For 8 films with (010) faces we calculated the electron affinity, minimum direct gap and ionisation energy with SCAN, using GPAW 26.7.0, and the results are collected in the following table. We took the crystal structures as relaxed beforehand with PBEsol.

```
crystal           crystal structure                     film  electron affinity (eV)  minimum direct gap (eV)  ionisation energy (eV)
Al3As2P(010)                     Cc                    6.0 Å                     5.2                    0.400                     5.6
Si3Ge4C(010)                     Cm                    3.8 Å                     4.5                    0.752                     5.1
Al3Ga2As3P2(010)                 Cm                    4.0 Å                     3.7                    2.364                     5.9
AlH3(010)                      Pnnm                   11.0 Å                     3.2                    3.443                     6.6
AlGaB2N4(010)                    Cm                    7.1 Å                     3.1                    2.426                     5.5
NaAgH2F4(010)                  C2/m                    8.8 Å                     2.9                    3.102                     6.0
Sr2Ca2H7Br(010)                   –  14 Å, Br at the surface                     2.5                    3.816                     6.1
Li5BrCl4(010)                  Immm                   10.3 Å                     0.8                    5.704                     6.5
```

As a rule of thumb for this table, the electron affinity is smaller in crystals whose minimum direct gap is larger. Not every pair fits. AlH3(010) has a minimum direct gap of 3.443 eV and AlGaB2N4(010) one of 2.426 eV, so the minimum direct gap of AlH3(010) is larger, but the electron affinity of AlH3(010) is larger: 3.2 eV, compared with 3.1 eV for AlGaB2N4(010).